# Data for point defects in crystals that contain nickel: substitution energy and change in volume per atom

In the table below, 6 point defects in crystals that contain nickel are listed together with their substitution energy and change in volume per atom, which were calculated with SevenNet-0 using SevenNet.

| crystal | crystal structure | defect | substitution energy (eV) | change in volume (%) |
|---|---|---|---|---|
| YNi | Pnma | La-doped, cell of 32 atoms | 0.271 | 0.751 |
| Al2NiRu | Heusler | Pt-doped, cell of 32 atoms | -0.843 | 1.181 |
| AlNi6Cu | P4/mmm | Zn-doped, cell of 32 atoms | -0.588 | 0.490 |
| AlNi4As3 | P-6m2 | Ge-doped, cell of 32 atoms | 0.344 | 0.253 |
| InNi3 | Cu3Au type | Au-doped, cell of 32 atoms | 0.097 | 1.995 |
| NiPtSiGe | Pm | Zn-doped, cell of 32 atoms | 1.413 | 0.265 |

- Crystals with a larger change in volume per atom mostly have a lower substitution energy.
- An exception is found in La-doped YNi and Zn-doped AlNi6Cu: La-doped YNi has the larger change in volume per atom of the two (0.751 % against 0.490 %), yet its substitution energy is higher than that of Zn-doped AlNi6Cu (0.271 eV against -0.588 eV).
- For the 3 crystals that contain aluminium, the mean substitution energy is -0.362 eV. For the remaining crystals it is 0.594 eV.
- In this set, the substitution energy is highest for Zn-doped NiPtSiGe and lowest for Pt-doped Al2NiRu, with values of 1.413 eV and -0.843 eV.

The defects are neutral, and their energies refer to atoms exchanged with the pure elements.